Below are 9 crystals of space group P6_3mc. We calculated their band gaps with r2SCAN+rVV10, using VASP 6.6.1. The structures used here come from an earlier relaxation with r2SCAN, which is another method. The mean atomic mass does not come from the calculations. You can get it from the formula alone.

| crystal | mean atomic mass (u) | band gap (eV) |
|---|---|---|
| Cd2TeSe | 107.8 | 0.59 |
| SiGe | 50.4 | 0.54 |
| ZnTe | 96.5 | 1.78 |
| Ca2SiO4 | 24.6 | 3.73 |
| MgHgSe2 | 95.7 | 0.61 |
| ZnSe | 72.2 | 1.84 |
| CsTaSe3 | 110.2 | 0.25 |
| YAuSn | 134.9 | 0.00 |
| ZnO | 40.7 | 1.11 |

Crystals with a larger band gap tend to have a lower mean atomic mass. Compare ZnTe (band gap 1.78 eV, mean atomic mass 96.5 u) with SiGe (band gap 0.54 eV, mean atomic mass 50.4 u). ZnTe has the larger band gap, yet the higher mean atomic mass. Ca2SiO4 has the largest band gap in the table, with 3.73 eV. YAuSn has the smallest band gap, with 0.00 eV.